## A table of band gaps for crystals that contain arsenic

The values in the table below are the band gaps of 14 crystals that contain arsenic, calculated with HSE06 using VASP. For the structures, I took the ones previously relaxed with PBE. The column with the mean atomic mass needs no calculation, as it is fixed by the formula.

| crystal | structure | band gap (eV) | mean atomic mass (u) |
|---|---|---|---|
| Al4As3P | Pm | 0.76 | 45 |
| B2SbAs | P-4m2 | 1.46 | 55 |
| Al4SbAs2P | P3m1 | 1.13 | 51 |
| BaCd2AsP | P4mm | 1.00 | 94 |
| AlGa2As2N | P3m1 | 0.00 | 55 |
| Al3InAs2P2 | Pm | 1.80 | 51 |
| In2SbAs | P3m1 | 0.00 | 107 |
| In3SbAsP | P3m1 | 0.00 | 95 |
| GaIn3Bi2As2 | P-4m2 | 0.00 | 123 |
| Al4AsP3 | P-4m2 | 2.10 | 34 |
| Al3AsP2 | P3m1 | 2.07 | 36 |
| Al3Ga2As2P3 | Cm | 2.09 | 46 |
| Al6Sb3AsP2 | Cm | 1.08 | 55 |
| GaInAsP | I2_12_12_1 | 1.11 | 73 |

Although the mean atomic mass of BaCd2AsP (94 u) is close to that of In3SbAsP (95 u), the two crystals are quite far apart in band gap, with 1.00 eV against 0.00 eV. The mean atomic mass and the band gap broadly run against each other here, so that a higher mean atomic mass usually comes with a smaller band gap. B2SbAs and Al4As3P go against the trend. With a mean atomic mass of 55 u, B2SbAs lies above Al4As3P at 45 u, while its band gap is larger, at 1.46 eV against 0.76 eV. The mean band gap is 1.31 eV for the 10 crystals that contain phosphorus and 0.36 eV for all the others.